Band gaps of crystals that contain oxygen

For 12 crystals that contain oxygen, the band gaps below were calculated with LDA (VWN) in FLEUR MaX-R8.1. Geometries were relaxed with PBE in a preceding step. Mean atomic masses are taken from the formula and were not calculated.

\begin{tabular}{lrr}
\hline
crystal & mean atomic mass (u) & band gap (eV) \\
\hline
MgO (Pm-3n) & 20.15 & 2.8 \\
VO2 (P4\_2/mnm) & 27.65 & 0.0 \\
ZrMoH2O6 (R-3) & 28.52 & 1.5 \\
YAlO3 (R32) & 32.78 & 4.0 \\
NbVO4 (Cmmm) & 34.64 & 0.0 \\
Mg5HgO6 (P2/m) & 34.84 & 1.4 \\
ZrHfTi2O8 (P-1) & 41.12 & 2.1 \\
Ba2ZrTiO6 (Fm-3m) & 50.97 & 2.3 \\
La2ScInO6 (P2\_1/c) & 53.36 & 3.4 \\
CdO (rock salt) & 64.20 & 0.0 \\
Ba2ZrPbO6 (P4/mmm) & 66.91 & 0.2 \\
HfPbSO2 (P4/mmm) & 89.95 & 1.3 \\
\hline
\end{tabular}

Band gap and mean atomic mass show no clear relation in this table.

LDA (VWN) usually gives band gaps below the measured values.